**Surface energy and band gap in films with (11-20) faces**

With LDA in VASP, we calculate the surface energy and band gap of 18 films with (11-20) faces and list them below.

```
crystal            crystal structure    film  surface energy (J/m²)  band gap (eV)
TiS(11-20)                   WC type  11.2 Å                  2.164            0.0
CsICl2(11-20)                   R-3m  15.0 Å                  0.145            2.0
ZnSiN2(11-20)                    R3m   6.1 Å                  1.495            1.5
SrHfN2(11-20)                   R-3m   4.9 Å                  2.228            0.2
YAlO3(11-20)                    P3m1   5.0 Å                  0.679            3.4
GaInN2(11-20)                   P3m1   6.6 Å                  1.572            0.9
InAlN2(11-20)                   R-3m   7.6 Å                  2.223            0.0
Zr2AlC(11-20)               P6_3/mmc   6.5 Å                  2.210            0.0
ScInCu2O4(11-20)               P-3m1   4.8 Å                  1.226            0.5
B2PN(11-20)                      R3m   4.3 Å                  1.267            0.0
TaNbC2(11-20)                   R-3m   6.2 Å                  3.701            0.0
WMoN2(11-20)                    P3m1   8.7 Å                  1.677            0.0
GaSb(11-20)                 wurtzite  12.8 Å                  0.584            0.6
GaAuTe2(11-20)                  P3m1   8.8 Å                  0.161            0.8
NbAlN2(11-20)                  P-3m1   5.8 Å                  2.766            0.0
RuWN2(11-20)                    P3m1   4.2 Å                  1.901            0.0
AlGa4As3P2(11-20)                R3m   7.8 Å                  0.868            0.9
TaNbN2(11-20)                  P-6m2   5.8 Å                  3.447            0.0
```

The surface energy is highest for TaNbC2(11-20) and lowest for CsICl2(11-20): 3.701 J/m² against 0.145 J/m². Where the band gap is larger, the surface energy tends to be lower.

SrHfN2(11-20) and B2PN(11-20) break the tendency. The band gap is larger for SrHfN2(11-20) (0.2 eV, against 0.0 eV), while the surface energy is higher for SrHfN2(11-20) (2.228 J/m², against 1.267 J/m²). The trend fails for ZnSiN2(11-20) and GaSb(11-20) too. Here ZnSiN2(11-20) carries the larger band gap (1.5 eV against 0.6 eV), while the surface energy of ZnSiN2(11-20), 1.495 J/m², is higher than the 0.584 J/m² of GaSb(11-20).